### Minimum direct gaps of crystals that contain sulfur

This entry covers 18 crystals that contain sulfur. Their minimum direct gaps come from LDA calculations run in PySCF. The crystal structures were relaxed with PBE before these calculations. The mean atomic mass in the table is not a calculated result. It follows directly from the formula.

| crystal | mean atomic mass (u) | minimum direct gap (eV) |
|---|---|---|
| KAg2PS4 (I-42m) | 51.8 | 1.78 |
| Cd3SeS2 (P3m1) | 80.1 | 0.36 |
| ZnCdSeS (P3m1) | 72.2 | 0.79 |
| Sn2SeS (Pmn2_1) | 87.1 | 0.95 |
| Al2SeS (Pmn2_1) | 41.2 | 1.68 |
| CdS (zinc blende) | 72.2 | 0.71 |
| Na2S (antifluorite) | 26.0 | 2.16 |
| Na2S (P6_3/mmc) | 26.0 | 1.43 |
| Pb4SeS3 (R-3m) | 125.5 | 0.32 |
| Ge2SnTe2S (Cm) | 91.9 | 0.60 |
| Cd4Se3S (P-43m) | 89.8 | 0.31 |
| KNbAg2S4 (I-42m) | 59.5 | 0.84 |
| Sc2ZrS2N2 (P-6m2) | 39.0 | 0.65 |
| Lu2ZrS2N2 (P-6m2) | 76.2 | 1.02 |
| KTaAg2S4 (I-42m) | 70.5 | 1.35 |
| Pb2TeS (R-3m) | 143.5 | 0.54 |
| PbAs2S4 (Pnma) | 69.3 | 0.86 |
| KAg2SbS4 (I-42m) | 63.1 | 0.93 |

Crystals with a larger minimum direct gap mostly have a lower mean atomic mass. Lu2ZrS2N2 and Sc2ZrS2N2 go against this: Lu2ZrS2N2 has a minimum direct gap of 1.02 eV and Sc2ZrS2N2 one of 0.65 eV, but the mean atomic mass is 76.2 u for Lu2ZrS2N2 and 39.0 u for Sc2ZrS2N2, so that of Lu2ZrS2N2 is higher. The largest minimum direct gap belongs to Na2S (antifluorite), and the smallest to Cd4Se3S. On average, the minimum direct gap comes to 0.54 eV for the 4 crystals that contain cadmium and to 1.08 eV for the remaining ones.